# C-axis lattice thermal conductivity at 300 K and lattice parameter a of crystals of space group I-42d

The values of c-axis lattice thermal conductivity at 300 K and lattice parameter a below were calculated, not measured. They cover 8 crystals of space group I-42d and were obtained with PET-OMat-S in UPET.

```
crystal  c-axis lattice thermal conductivity at 300 K (W/(m K))  a (Å)
GaAlN2                                                    83.87  4.473
GaInN2                                                    51.99  4.818
GaAlP2                                                    36.82  5.505
LiPN2                                                     34.90  4.570
GaAlAs2                                                   29.55  5.740
CdSiP2                                                    11.37  5.728
InCuTe2                                                    5.90  6.285
InCuSe2                                                    5.41  5.864
```

The highest c-axis lattice thermal conductivity at 300 K belongs to GaAlN2. The lowest belongs to InCuSe2. The lattice parameter a and the c-axis lattice thermal conductivity at 300 K tend to move in opposite directions. One exception involves GaInN2 and LiPN2. Of the two, GaInN2 has the larger lattice parameter a, 4.818 Å to 4.570 Å. Its c-axis lattice thermal conductivity at 300 K, at 51.99 W/(m K), is higher than the 34.90 W/(m K) of LiPN2.